Calculated values of density of states near the Fermi level and work function for films with (010) faces

The table collects the calculated density of states near the Fermi level and work function of 17 films with (010) faces, obtained with PBEsol as implemented in SIESTA 5.4.2. Prior to these calculations, the structures were relaxed with LDA.

| crystal | crystal structure | film | DOS within 0.2 eV of the Fermi level (states/eV per atom) | work function (eV) |
|---|---|---|---|---|
| TiMo(010) | Cmmm | 13.8 Å | 1.120 | 4.35 |
| Fe3CoNiPd(010) | Amm2 | 5.3 Å | 1.044 | 4.55 |
| Ti2CoCu(010) | P2_1/m | 9.0 Å | 0.983 | 3.20 |
| ScCoSi(010) | Pnma | 3.9 Å | 0.902 | 3.22 |
| TaVF(010) | Cm | 6.1 Å | 0.793 | 3.35 |
| HfTiGe2(010) | Amm2 | 7.5 Å | 0.720 | 3.68 |
| TiNbO4(010) | Cmmm | 6.7 Å | 0.626 | 3.99 |
| CaHfPt2(010) | Amm2 | 5.1 Å | 0.568 | 3.31 |
| ZrAs2(010) | Pnma | 5.5 Å | 0.481 | 4.34 |
| NiMo2B2(010) | Immm | 9.0 Å | 0.468 | 5.07 |
| InSb(010) | Pmmn | 17.5 Å | 0.455 | 4.17 |
| PdPTe(010) | Cm | 9.1 Å | 0.441 | 4.83 |
| NiAuSn8(010) | C222 | 17.1 Å | 0.429 | 4.00 |
| Ni2SiGe(010) | Pmc2_1 | 16.8 Å | 0.426 | 4.19 |
| ZrTiSi4(010) | Pmmn | 3.6 Å | 0.425 | 4.04 |
| Li3AlCoNiO6(010) | – | 8 Å, Ni at the surface | 0.274 | 4.80 |
| LiMg2Sn(010) | Cm | 8.3 Å | 0.208 | 3.34 |

Values of the density of states near the Fermi level range from 0.208 states/eV per atom for LiMg2Sn(010) to 1.120 states/eV per atom for TiMo(010). A clear correlation between work function and density of states near the Fermi level is not found in the present data. Despite almost equal work functions, 4.35 eV for TiMo(010) and 4.34 eV for ZrAs2(010), the two differ markedly in density of states near the Fermi level: 1.120 states/eV per atom against 0.481 states/eV per atom.